Below are 10 films that contain tellurium with their electron affinity, surface energy and ionisation energy, each calculated with PBE using VASP.

```
crystal	crystal structure	film	electron affinity (eV)	surface energy (J/m²)	ionisation energy (eV)
Ti5Te4(001)	I4/m	3.7 Å	3.9	0.9	3.97
Pt2TeSe2S(010)	Cm	3.8 Å	4.7	0.4	4.84
Ga2SiTe(11-20)	P3m1	4.1 Å	3.8	0.4	5.22
Pb5TeS4(11-20)	R-3m	8.6 Å	3.4	0.2	4.68
Cd2SnTe3(100)	I4/mmm	8.8 Å	4.7	0.2	4.77
Na2Au2TeSe(010)	Amm2	7.0 Å	3.7	0.2	5.14
Ge2SnTeSe2(11-20)	P3m1	4.1 Å	3.9	0.2	4.89
Zn3Cd2Te2S3(11-20)	R3m	8.4 Å	3.9	0.1	5.40
CdHgTeS(11-20)	R3m	8.9 Å	4.4	0.1	5.42
In2Te3(11-20)	R-3m	4.3 Å	4.3	0.1	5.48
```

In2Te3(11-20) has the highest ionisation energy in the table (5.48 eV), and Ti5Te4(001) has the lowest (3.97 eV). Ionisation energy and surface energy mostly move in opposite directions here. Ga2SiTe(11-20) runs against this: its ionisation energy is higher than that of Pb5TeS4(11-20) (5.22 eV against 4.68 eV), but its surface energy is higher (0.4 J/m² against 0.2 J/m²).